Lattice parameter a, c-axis product of resistivity and mean free path and basal-plane Drude plasma energy of crystals of space group I4/mmm that contain tungsten

The table below lists the lattice parameter a, c-axis product of resistivity and mean free path and basal-plane Drude plasma energy of 13 crystals of space group I4/mmm that contain tungsten, all calculated with PBEsol in the unnamed plane-wave code.

```
crystal   a (Å)  c-axis product of resistivity and mean free path (×10⁻¹⁶ Ω m²)  basal-plane Drude plasma energy (eV)
Ta3W2    3.2188                                                            8.47                                  7.78
V2W      3.0251                                                            5.85                                  7.58
WGe2     3.3047                                                           14.96                                  2.91
Ta2W     3.2233                                                            8.95                                  7.81
WMo2     3.1365                                                            6.46                                  8.17
Pd2W     3.2854                                                           30.59                                  2.04
W2Mo3    3.1382                                                            6.96                                  8.08
Pt3W     3.8748                                                           14.46                                  5.57
W2Si3    3.1486                                                           12.20                                  5.54
Nb2W     3.2214                                                            6.87                                  8.09
AgW2     2.6654                                                           12.35                                  7.62
W3Mo2    3.1440                                                            7.54                                  7.89
Pt2W     3.3388                                                           40.41                                  2.64
```

There is a general tendency for the c-axis product of resistivity and mean free path to be smaller where the basal-plane Drude plasma energy is higher. A counterexample is W3Mo2, whose basal-plane Drude plasma energy (7.89 eV) is higher than that of V2W (7.58 eV) but whose c-axis product of resistivity and mean free path (7.54 ×10⁻¹⁶ Ω m²) is larger than the value for V2W (5.85 ×10⁻¹⁶ Ω m²).